### Calculated formation energy, density and density of states near the Fermi level of crystals of two elements

For each of the 13 crystals of two elements below, the formation energy, density and density of states near the Fermi level were calculated with PBEsol, using VASP 6.6.1.

```
crystal  structure  formation energy (eV/atom)  density (g/cm³)  DOS within 0.2 eV of the Fermi level (states/eV per atom)
FeP      NiAs type                       −0.55            6.247                                                       0.86
Li3Pt        Fm-3m                       −0.36            6.636                                                       0.31
IrGe          Pnma                       −0.34           14.228                                                       0.58
PdBi     NiAs type                       −0.32           11.850                                                       0.48
Co3Mo     P6_3/mmc                       −0.11           10.245                                                       0.82
AuSn4       I4_1/a                       −0.09            8.840                                                       0.49
Cu8Pt       I4/mmm                       −0.06           10.992                                                       0.30
Mg4Sc         I4/m                        0.03            2.086                                                       0.79
Ga3In5        Pmmm                        0.04            7.164                                                       0.43
Ta3Ge5      P4/mmm                        0.17           11.373                                                       0.79
AlCd     CsCl type                        0.23            5.839                                                       0.42
Sn2C3          R3m                        1.29            6.490                                                       0.15
Pb5C3         Pmm2                        1.31            9.854                                                       0.29
```

Of the crystals listed, IrGe has the highest density (14.228 g/cm³) and Mg4Sc the lowest (2.086 g/cm³). The formation energy shows no obvious dependence on the density across the table.